## Computed ionisation energy and band gap for films that contain nitrogen

Calculations with r2SCAN in the unnamed code were carried out for 13 films that contain nitrogen. The resulting ionisation energy and band gap are summarized in the table. Prior to these calculations, the structures were relaxed with PBEsol.

| crystal | crystal structure | film | ionisation energy (eV) | band gap (eV) |
|---|---|---|---|---|
| BeInN(001) | Cmce | 5.0 Å | 4.3 | 0.990 |
| In5As3N2(11-20) | R3m | 5.9 Å | 5.1 | 0.537 |
| Sc3InN4(11-20) | R-3m | 6.4 Å | 4.1 | 1.233 |
| GaN(10-10) | wurtzite | 11.0 Å | 5.9 | 1.996 |
| AlGa4P2N3(11-20) | R3m | 3.4 Å | 6.0 | 2.674 |
| Sc2GaInN4(010) | P2_1/m | 4.7 Å | 4.3 | 0.255 |
| Ga2AsN(11-20) | R3m | 5.4 Å | 5.1 | 0.629 |
| AlGa3In2N6(10-10) | P31m | 4.9 Å | 5.3 | 1.085 |
| YScInN3(11-20) | P3m1 | 10.0 Å | 3.8 | 1.278 |
| In2AsN(11-20) | R3m | 3.9 Å | 5.4 | 1.624 |
| SrTaNO2(010) | Pmc2_1 | 11.5 Å | 5.7 | 2.257 |
| In4As2PN(11-20) | R3m | 8.1 Å | 5.3 | 0.917 |
| Ga3AlN4(010) | Cm | 7.9 Å | 6.0 | 2.385 |

The band gap is largest for AlGa4P2N3(11-20) (2.674 eV) and smallest for Sc2GaInN4(010) (0.255 eV). A broad positive relation between ionisation energy and band gap is seen: the crystals with a higher ionisation energy mostly show a larger band gap. One deviation is seen for In5As3N2(11-20) compared with YScInN3(11-20): the ionisation energy is higher for In5As3N2(11-20) (5.1 eV) than for YScInN3(11-20) (3.8 eV), whereas the band gap of In5As3N2(11-20) (0.537 eV) is smaller than that of YScInN3(11-20) (1.278 eV).